### Comparison of crystals of three elements by volume per atom and density

Below are the volume per atom and density of 8 crystals of three elements, obtained from PBEsol calculations in VASP. The mean atomic mass is independent of the calculations, being determined by the formula.

```
crystal   structure  volume per atom (Å³)  density (g/cm³)  mean atomic mass (u)
SrIn2Si2       P4mm                  29.0              4.3                 74.69
Y4Bi2S3       P-6m2                  27.2              5.9                 96.64
AgNbO3         C2/m                  14.3              5.8                 49.75
Sr3Mn2O8       R-3m                  13.5              4.7                 38.52
MgZnO2           Cm                  11.9              4.3                 30.42
W2MoN3         Imm2                  10.0             13.9                 84.28
Al3InN4        Pmmm                   9.5              5.5                 31.47
TiSi2O6       P-3m1                   8.3              4.4                 22.23
```

The smallest volume per atom, 8.3 Å³, belongs to TiSi2O6, and the largest, 29.0 Å³, to SrIn2Si2. Ordered by mean atomic mass, the crystals fall roughly into the same order of volume per atom. Compared with AgNbO3, W2MoN3 has a higher mean atomic mass (84.28 u against 49.75 u) but a smaller volume per atom (10.0 Å³ against 14.3 Å³), contrary to the trend.